For 8 point defects in crystals that contain silicon, the defect formation energy and density of states near the Fermi level were computed with r2SCAN in VASP, and the results appear in the table.

```
crystal    crystal structure                                                           defect  defect formation energy (eV)  DOS within 0.4 eV of the Fermi level (states/eV per atom)
YIr2Si2               I4/mmm                              Si-on-Ir antisite, cell of 25 atoms                           2.8                                                       0.32
W4MoSi10                Immm        Si vacancy (next to 1 Mo, 5 Si and 4 W), cell of 29 atoms                           2.7                                                       0.31
WMoSi2Ge2               Amm2  Si vacancy (next to 3 Ge, 3 Mo, 2 Si and 2 W), cell of 35 atoms                           2.3                                                       0.31
LaIrSi3                 I4mm                       Si vacancy (5-fold site), cell of 24 atoms                           1.8                                                       0.30
Si4GeSnC4                 Cm                        C vacancy (site 1 of 4), cell of 29 atoms                           1.4                                                       0.18
Si3GeC2               Cmc2_1                Ge-on-Si antisite (site 2 of 3), cell of 24 atoms                           0.8                                                       0.10
NbWSi4                  Cmmm                               Nb-on-W antisite, cell of 36 atoms                          -0.3                                                       0.25
TaSi3C4                   Cm                        C vacancy (site 3 of 4), cell of 23 atoms                          -1.1                                                       0.26
```

Crystals with a higher density of states near the Fermi level mostly had a higher defect formation energy as well. The tendency did not hold for the C vacancy in TaSi3C4 and the C vacancy in Si4GeSnC4. Although the C vacancy in TaSi3C4 had the higher density of states near the Fermi level, 0.26 states/eV per atom against 0.18 states/eV per atom, its defect formation energy was lower (-1.1 eV against 1.4 eV). At one end of the range was the Si-on-Ir antisite in YIr2Si2, with a defect formation energy of 2.8 eV. At the other was the C vacancy in TaSi3C4, with -1.1 eV. All defects were treated as neutral. Their energies assumed that atoms were exchanged with the pure elements.